### Point defects in crystals that contain titanium: density of states near the Fermi level and substitution energy

Consider 9 point defects in crystals that contain titanium. For each of them, density of states near the Fermi level and substitution energy were calculated with PBE, using SIESTA 5.4.2, and the results are collected in the table.

```
crystal      crystal structure                      defect  DOS within 0.4 eV of the Fermi level (states/eV per atom)  substitution energy (eV)
Ti2AlGa                   Pmmm  Hg-doped, cell of 32 atoms                                                       0.82                     -0.17
TiRuO4                    Cmmm  Ta-doped, cell of 24 atoms                                                       0.52                     -0.02
Ti3NbSi2Ge2                 Pm  Cu-doped, cell of 32 atoms                                                       0.62                      0.81
Ti6Al16Ir7               Fm-3m  Sn-doped, cell of 29 atoms                                                       0.43                      1.53
HfTiSbP                 P6_3mc  Cl-doped, cell of 32 atoms                                                       0.37                      1.87
Ti5C2N3                   C2/m   W-doped, cell of 30 atoms                                                       0.33                      2.09
HfTiN2                    P3m1  Mo-doped, cell of 48 atoms                                                       0.36                      2.65
Ti5CN4                    I4/m   W-doped, cell of 30 atoms                                                       0.41                      2.93
ZrTiN2                  P4/mmm   P-doped, cell of 32 atoms                                                       0.43                      4.20
```

As a rule, though not without exceptions, a higher substitution energy goes with a lower density of states near the Fermi level in this table. Against the tendency, P-doped ZrTiN2 combines a higher substitution energy than W-doped Ti5C2N3 (4.20 eV against 2.09 eV) with a density of states near the Fermi level that is higher (0.43 states/eV per atom against 0.33 states/eV per atom).

Of all entries, Hg-doped Ti2AlGa shows the highest density of states near the Fermi level (0.82 states/eV per atom), while W-doped Ti5C2N3 shows the lowest (0.33 states/eV per atom). Splitting the table helps. For the 4 crystals that contain nitrogen, the mean density of states near the Fermi level is 0.38 states/eV per atom, and for the remaining ones it is 0.55 states/eV per atom. Defect energies are given for neutral defects, with atoms exchanged with the pure elements.